Density of states near the Fermi level and work function of single layers

With PBE in Quantum ESPRESSO, the density of states near the Fermi level and work function were calculated for 18 single layers. The table collects the results.

<table>
<tr><th>crystal</th><th>DOS within 0.2 eV of the Fermi level (states/eV per atom)</th><th>work function (eV)</th></tr>
<tr><td>Ta2PdSe2S4</td><td>0.1</td><td>5.498</td></tr>
<tr><td>VO2</td><td>0.5</td><td>7.610</td></tr>
<tr><td>Nb2CO2</td><td>0.2</td><td>5.750</td></tr>
<tr><td>NbO2</td><td>0.8</td><td>7.015</td></tr>
<tr><td>LaCBr</td><td>0.3</td><td>4.680</td></tr>
<tr><td>HfWSe2S2</td><td>0.5</td><td>5.030</td></tr>
<tr><td>ZrWS4</td><td>0.6</td><td>6.046</td></tr>
<tr><td>Ti2WSn2Se10</td><td>0.4</td><td>5.410</td></tr>
<tr><td>MoSnS4</td><td>0.4</td><td>5.983</td></tr>
<tr><td>HfTaSe2S2</td><td>0.4</td><td>4.975</td></tr>
<tr><td>TaNb2Te6</td><td>0.7</td><td>4.657</td></tr>
<tr><td>Mo2GeO2</td><td>0.9</td><td>4.694</td></tr>
<tr><td>ReTe2</td><td>0.7</td><td>3.832</td></tr>
<tr><td>Ge</td><td>0.1</td><td>4.716</td></tr>
<tr><td>TaSnSe4</td><td>0.4</td><td>5.290</td></tr>
<tr><td>ReMoS4</td><td>0.6</td><td>4.486</td></tr>
<tr><td>ReWS4</td><td>0.5</td><td>4.335</td></tr>
<tr><td>NbTe2</td><td>1.0</td><td>4.986</td></tr>
</table>

No clear connection between work function and density of states near the Fermi level can be seen in these data. Of all entries, VO2 has the largest work function (7.610 eV) and ReTe2 the smallest (3.832 eV).